## Calculated density, mean nearest-neighbour distance and net spin moment per atom of crystals of two elements

Listed here are 11 crystals of two elements with their density, mean nearest-neighbour distance and net spin moment per atom. The values were calculated with PBEsol, using VASP.

<table>
<tr><th>crystal</th><th>density (g/cm³)</th><th>mean nearest-neighbour distance (Å)</th><th>net moment per atom (μB)</th></tr>
<tr><td>Co2Ir (P-3m1)</td><td>14.4</td><td>2.4648</td><td>1.06</td></tr>
<tr><td>ScNi5 (P6/mmm)</td><td>7.6</td><td>2.4105</td><td>0.21</td></tr>
<tr><td>VCo (CsCl type)</td><td>7.8</td><td>2.4738</td><td>0.91</td></tr>
<tr><td>AlCo (P6/mmm)</td><td>5.2</td><td>2.4270</td><td>0.30</td></tr>
<tr><td>CoPt4 (I4/m)</td><td>19.5</td><td>2.6897</td><td>0.57</td></tr>
<tr><td>CoGe (R-3m)</td><td>8.9</td><td>2.4299</td><td>0.09</td></tr>
<tr><td>Co3Ni2 (C2/m)</td><td>9.4</td><td>2.4268</td><td>1.23</td></tr>
<tr><td>CoGe (P-3m1)</td><td>8.0</td><td>2.4905</td><td>0.69</td></tr>
<tr><td>MnW (Cmmm)</td><td>14.8</td><td>2.5508</td><td>0.62</td></tr>
<tr><td>FeAg3 (Cu3Au type)</td><td>10.0</td><td>2.8124</td><td>0.74</td></tr>
<tr><td>Ta5Co11 (P4mm)</td><td>13.3</td><td>2.5368</td><td>0.21</td></tr>
</table>

In this table the highest density belongs to CoPt4 (19.5 g/cm³) and the lowest to AlCo (5.2 g/cm³). On the whole, the mean nearest-neighbour distance is larger where the density is higher. Compared with VCo, Co3Ni2 has the higher density (9.4 g/cm³ against 7.8 g/cm³) and yet the smaller mean nearest-neighbour distance (2.4268 Å against 2.4738 Å). Co2Ir and CoGe (P-3m1) also depart from the tendency: Co2Ir has the higher density (14.4 g/cm³ against 8.0 g/cm³), yet its mean nearest-neighbour distance of 2.4648 Å is smaller than the 2.4905 Å of CoGe (P-3m1).